The maximum gap near the Fermi level and maximum atomic spin moment of some point defects in crystals that contain magnesium

The table gives calculated values for 6 point defects in crystals that contain magnesium. It shows the maximum gap near the Fermi level and maximum atomic spin moment. We used r2SCAN0 in VASP for all of them. The relaxation of the structures was done beforehand, with PBE.

```
crystal   crystal structure                                      defect  max. gap near the Fermi level (eV)  max. spin moment of an atom (μB)
MgZn2O3                P3m1                                     16.7% N                                0.49                              0.73
Mg3ZnF8                Pmmm  Mg vacancy (site 3 of 3), cell of 35 atoms                                6.70                              0.48
MgCdTe2                P3m1                  Sb-doped, cell of 36 atoms                                1.62                              0.29
Mg5ZnO6                C2/m  Mg vacancy (site 2 of 3), cell of 35 atoms                                4.36                              0.48
Mg3MnTe4              P-4m2                  Cu-doped, cell of 32 atoms                                2.38                              4.50
MgZn3O4                 R3m  Zn vacancy (site 3 of 3), cell of 31 atoms                                1.68                              0.53
```

Of all the crystals, the Mg vacancy in Mg3ZnF8 has the largest maximum gap near the Fermi level (6.70 eV). MgZn2O3 with 16.7% N has the smallest maximum gap near the Fermi level (0.49 eV). For these crystals, the maximum atomic spin moment does not follow the maximum gap near the Fermi level in any clear way.